Table of defect formation energy and outward shift of the neighbours for point defects in crystals that contain nitrogen

These are calculated values, not measured ones: defect formation energy and outward shift of the neighbours for 10 point defects in crystals that contain nitrogen, computed with MACE-MPA-0 using MACE 0.3.16.

```
crystal,crystal structure,defect,defect formation energy (eV),mean outward shift of neighbours (Å)
Sc5Al2N7,C2/m,"Al-on-Sc antisite (site 3 of 3), cell of 42 atoms",1.87,-0.077
HfNbN2,P-6m2,"N vacancy, cell of 35 atoms",2.30,0.007
ZrHf2CN2,P-3m1,"Zr vacancy, cell of 23 atoms",3.10,0.080
Sc7AlN8,Cmmm,"Sc vacancy (site 1 of 3), cell of 31 atoms",8.38,0.098
YSc4N5,C2/m,"N vacancy (next to 4 Sc and 2 Y), cell of 49 atoms",2.79,0.124
YSc2AlN4,R3m,"N vacancy (next to 3 Sc and 3 Y), cell of 31 atoms",3.39,0.072
VN,P6_3/mmc,"V vacancy (site 2 of 2), cell of 31 atoms",0.55,0.041
ZrTi3N4,Pm-3m,"Zr-on-Ti antisite, cell of 32 atoms",0.12,0.067
MgSiN2,I-42d,"Mg-on-Si antisite, cell of 32 atoms",5.06,0.265
WMoN2,P3m1,"W vacancy (site 1 of 2), cell of 31 atoms",-0.10,0.003
```

The Mg-on-Si antisite in MgSiN2 has the largest outward shift of the neighbours in the table at 0.265 Å, and the Al-on-Sc antisite in Sc5Al2N7 the smallest outward shift of the neighbours at -0.077 Å. There is a tendency for the outward shift of the neighbours to be larger where the defect formation energy is higher. An exception to this is the Al-on-Sc antisite in Sc5Al2N7 compared with the Zr-on-Ti antisite in ZrTi3N4. Its defect formation energy is higher (1.87 eV against 0.12 eV), and still its outward shift of the neighbours (-0.077 Å) is smaller than that of the Zr-on-Ti antisite in ZrTi3N4 (0.067 Å). The defects are neutral, and their energies are for atoms exchanged with the pure elements.